Listed below are 10 crystals of four elements, each with its Young's modulus and mean nearest-neighbour distance, all calculated with MACE-MPA-0+D3(BJ) as implemented in MACE.

<table>
<tr><th>crystal</th><th>Young's modulus (GPa)</th><th>mean nearest-neighbour distance (Å)</th></tr>
<tr><td>Sc3Ga2InN6 (C2/m)</td><td>298.51</td><td>2.156</td></tr>
<tr><td>Si2Ge3SnN8 (Pm)</td><td>173.15</td><td>1.798</td></tr>
<tr><td>LaNbSi2O8 (I-4m2)</td><td>159.84</td><td>1.752</td></tr>
<tr><td>Zn2Ga3InO8 (Cm)</td><td>147.87</td><td>1.972</td></tr>
<tr><td>SiGeSnN4 (Pm)</td><td>103.23</td><td>1.850</td></tr>
<tr><td>La2TiPbO6 (R-3)</td><td>98.95</td><td>2.109</td></tr>
<tr><td>WMoTeS3 (Pmn2_1)</td><td>80.25</td><td>2.457</td></tr>
<tr><td>WMoTeSe3 (P2/m)</td><td>80.18</td><td>2.565</td></tr>
<tr><td>Ga2InSb2As (Cm)</td><td>58.63</td><td>2.572</td></tr>
<tr><td>MgAg2GeS4 (Aem2)</td><td>36.10</td><td>2.323</td></tr>
</table>

As a rule, though with some exceptions, the crystals with a higher Young's modulus are those with a smaller mean nearest-neighbour distance. One departure concerns Sc3Ga2InN6 and SiGeSnN4. With a Young's modulus of 298.51 GPa, Sc3Ga2InN6 exceeds SiGeSnN4 (103.23 GPa), while its mean nearest-neighbour distance, at 2.156 Å, is larger than that of SiGeSnN4, at 1.850 Å. Of the crystals in the table, 3 contain nitrogen. Their mean Young's modulus is 191.63 GPa, while that of the remaining crystals is 94.55 GPa. The Young's modulus is highest for Sc3Ga2InN6, at 298.51 GPa, and lowest for MgAg2GeS4, at 36.10 GPa.